**Overview of maximum atomic spin moment and distance to the site's neighbours in point defects in crystals that contain oxygen**

This table collects calculated maximum atomic spin moment and distance to the site's neighbours for 7 point defects in crystals that contain oxygen. The calculations used PBEsol and were carried out in VASP 6.6.1.

```
crystal    crystal structure                                             defect  max. spin moment of an atom (μB)  mean distance to neighbours (Å)
La3ScO6                   R3                         Hf-doped, cell of 30 atoms                              0.09                             2.12
Ga3InO6                   Cm                                            5.56% N                              0.56                             1.89
Ti2GaCuO6                 R3                         Co-doped, cell of 40 atoms                              1.94                             2.07
Li2O            antifluorite                                            2.5% Cd                              0.17                             2.27
Al2AsPO8                 I-4                         Cd-doped, cell of 24 atoms                              0.15                             2.13
Ca3MnO4                 C2/m  16.7% Sc, +0.5% biaxial strain in the (010) plane                              4.24                             2.20
TiO2                P4_2/mnm                          N-doped, cell of 24 atoms                              0.46                             1.99
```

No consistent trend links the distance to the site's neighbours to the maximum atomic spin moment across these crystals. At 2.27 Å, the distance to the site's neighbours of Li2O with 2.5% Cd is the largest in the set. The distance to the site's neighbours of Ga3InO6 with 5.56% N, 1.89 Å, is the smallest.